**Crystals that contain arsenic: density and mean nearest-neighbour distance**

The table covers 11 crystals that contain arsenic. Their density and mean nearest-neighbour distance were obtained from calculations with PET-MAD-S 1.6 in UPET. The mean atomic mass follows directly from the composition and is not a calculated quantity.

```
crystal     structure  density (g/cm³)  mean atomic mass (u)  mean nearest-neighbour distance (Å)
Al3AsP2          C222              2.8                    36                                2.390
Al2AsN            R3m              3.7                    36                                2.046
Li2AsPSe4          P1              4.0                    54                                2.409
Al3GaAs2N6       P3m1              4.2                    32                                1.907
AlIn3As2P2         Cm              4.7                    73                                2.494
AlInSbAs           Pm              4.9                    85                                2.577
Cu3BiAs2P       P-6m2              5.6                    83                                2.389
Cu3AsP          P-6m2              5.8                    59                                2.256
Ga3InAsN3        P3m1              6.2                    55                                2.040
SnAs        rock salt              6.7                    97                                2.881
SrRu2As2       I4/mmm              7.3                    88                                2.604
```

- A higher mean atomic mass mostly goes with a higher density.
- AlInSbAs and Ga3InAsN3 do not follow this: AlInSbAs has the higher mean atomic mass (85 u against 55 u), but its density is lower (4.9 g/cm³ against 6.2 g/cm³).
- The lower density of AlInSbAs relative to Ga3InAsN3 comes from its volume per atom (28.708 Å³ against 14.860 Å³), which outweighs its higher mean atomic mass.